## Minimum direct gaps in crystals that contain yttrium

This table reports calculated minimum direct gaps for 9 crystals that contain yttrium. The calculations used HSE06 in VASP. The crystal structures had been relaxed beforehand with PBEsol. The mean atomic mass requires no calculation, since it is fixed by the chemical formula.

| crystal | structure | minimum direct gap (eV) | mean atomic mass (u) |
|---|---|---|---|
| RbYS2 | R-3m | 4.0 | 59.6 |
| Y2O3 | P-3m1 | 6.2 | 45.2 |
| Y4Sc3InN8 | P2/m | 1.4 | 44.8 |
| YScGaN3 | Cmmm | 1.6 | 40.9 |
| LaYV2O8 | I-4m2 | 4.5 | 38.1 |
| YScO3 | P3m1 | 5.8 | 36.4 |
| La2YScBe4O10 | P1 | 6.0 | 33.8 |
| YSc4AlN6 | Pm | 1.2 | 31.6 |
| YScBN3 | Imm2 | 1.8 | 31.1 |

No clear relation between mean atomic mass and minimum direct gap is apparent in this table. Y2O3 has the largest minimum direct gap in the table (6.2 eV), and YSc4AlN6 the smallest minimum direct gap (1.2 eV).